The table lists the minimum direct gap, mean nearest-neighbour distance and ionisation energy of 9 films that contain carbon, calculated with PBEsol in Quantum ESPRESSO.

| crystal | crystal structure | film | minimum direct gap (eV) | mean nearest-neighbour distance (Å) | ionisation energy (eV) |
|---|---|---|---|---|---|
| Ag2CO3(001) | P2_1/m | 9.8 Å | 1.27 | 1.5649 | 6.147 |
| KLaC2O6(100) | Pmn2_1 | 7.7 Å | 3.43 | 1.5207 | 5.752 |
| KCaCO3F(11-20) | P-6m2 | 5.1 Å | 4.07 | 1.7719 | 5.714 |
| Al2CO(11-20) | P-6m2 | 6.9 Å | 2.50 | 1.9255 | 5.292 |
| SiC3(11-20) | R3m | 5.6 Å | 0.50 | 1.5186 | 5.114 |
| Al4C3(11-20) | R-3m | 8.3 Å | 1.18 | 1.9584 | 4.828 |
| Hf4P4C(100) | I4/mmm | 9.1 Å | 0.17 | 2.3873 | 4.511 |
| TiSiGeC(11-20) | P3m1 | 3.6 Å | 0.24 | 1.9936 | 3.525 |
| CsRb3CuIrC4(11-20) | P3m1 | 10.9 Å | 0.66 | 2.0821 | 1.926 |

The tendency is clear but not strict: a larger mean nearest-neighbour distance usually means a lower ionisation energy. Ag2CO3(001) and SiC3(11-20) do not fit. The mean nearest-neighbour distance is larger for Ag2CO3(001) (1.5649 Å against 1.5186 Å), while the ionisation energy of Ag2CO3(001) is higher (6.147 eV against 5.114 eV). The largest mean nearest-neighbour distance in the table belongs to Hf4P4C(100) (2.3873 Å), the smallest to SiC3(11-20) (1.5186 Å).